## Computed density and mean nearest-neighbour distance of crystals that contain tantalum

Collected below are the density and mean nearest-neighbour distance of 6 crystals that contain tantalum, obtained from SevenNet-l3i5 calculations carried out with SevenNet. Strictly speaking, the mean atomic mass is not an outcome of the calculations but a consequence of the composition given by the formula.

| crystal | density (g/cm³) | mean atomic mass (u) | mean nearest-neighbour distance (Å) |
|---|---|---|---|
| Sc2TaNbRu4 (P4/nmm) | 9.8 | 96.0 | 2.746 |
| TaAlRu2 (P4/mmm) | 11.2 | 102.5 | 2.680 |
| TaNb5Fe7 (R3m) | 9.3 | 79.7 | 2.576 |
| TaWMoAs2P (Cm) | 10.8 | 106.9 | 2.530 |
| Sr2TaAlO6 (R-3) | 6.5 | 47.9 | 2.108 |
| TaVO4 (P-4m2) | 8.0 | 49.3 | 2.013 |

Broadly speaking, density and mean atomic mass move together: the crystals whose density is higher mostly show a higher mean atomic mass. Counter to this trend, the density of TaAlRu2 (11.2 g/cm³) is higher than that of TaWMoAs2P (10.8 g/cm³), and yet the mean atomic mass of TaAlRu2 (102.5 u) is lower than that of TaWMoAs2P (106.9 u). Although the atoms of TaWMoAs2P are heavier on average than those of TaAlRu2, TaWMoAs2P has the lower density. Each atom takes up more room, 16.4 Å³ against 15.2 Å³. Density being mean atomic mass divided by volume per atom, this difference in volume decides the matter. Of the crystals listed, TaAlRu2 has the highest density, at 11.2 g/cm³, and Sr2TaAlO6 the lowest, at 6.5 g/cm³.